**Sheets that contain sulfur: electron affinity and band gap**

We calculated the electron affinity and band gap of 7 sheets that contain sulfur with HSE06. The runs were done in VASP. The table shows the results. All structures had been relaxed with PBE+D3(BJ) first. That is a different method from the one used here.

```
crystal                    form  electron affinity (eV)  band gap (eV)
Cu2WS4                 2 layers                    4.04            2.4
SnS2                   4 layers                    4.99            2.2
InS                    3 layers                    4.39            2.1
WS2                    2 layers                    3.70            2.0
MoS2     turned 180°, S over Mo                    4.02            1.8
HfS2                   5 layers                    5.00            1.8
HfPtS4             single layer                    4.92            1.6
```

The largest value of the band gap is 2.4 eV, for Cu2WS4. The smallest is 1.6 eV, for HfPtS4. The band gap and the electron affinity show no clear relation in this table.